## A table of shear modulus and Debye temperature for crystals of space group C2/m

Below are the shear modulus and Debye temperature of 8 crystals of space group C2/m, obtained from PET-MAD-S 1.6 calculations in UPET 0.3.1.

```json
[
  {"crystal": "Zr2TiNbN4", "shear modulus (GPa)": 122, "elastic Debye temperature (K)": 617.3},
  {"crystal": "Zr4Nb3N7", "shear modulus (GPa)": 113, "elastic Debye temperature (K)": 565.9},
  {"crystal": "Y6ScInN8", "shear modulus (GPa)": 110, "elastic Debye temperature (K)": 585.8},
  {"crystal": "Na2AlCoO4", "shear modulus (GPa)": 102, "elastic Debye temperature (K)": 756.3},
  {"crystal": "CuAu2Sn3", "shear modulus (GPa)": 25, "elastic Debye temperature (K)": 185.8},
  {"crystal": "Sn2Pb2Te3Se", "shear modulus (GPa)": 21, "elastic Debye temperature (K)": 179.9},
  {"crystal": "WSn2O5", "shear modulus (GPa)": 18, "elastic Debye temperature (K)": 217.7},
  {"crystal": "Cs2SiS4", "shear modulus (GPa)": 8, "elastic Debye temperature (K)": 169.2}
]
```

No crystal in the table exceeds Na2AlCoO4 in Debye temperature, at 756.3 K, and none falls below Cs2SiS4, at 169.2 K. Ordered by shear modulus, the crystals fall roughly into the same order of Debye temperature. The trend does not hold for Zr4Nb3N7 relative to Na2AlCoO4. The shear modulus is higher for Zr4Nb3N7 (113 GPa) than for Na2AlCoO4 (102 GPa), while the Debye temperature is lower for Zr4Nb3N7 (565.9 K) than for Na2AlCoO4 (756.3 K). Of the crystals listed, 3 contain tin. Their Debye temperature averages 194.5 K, that of the others 538.9 K.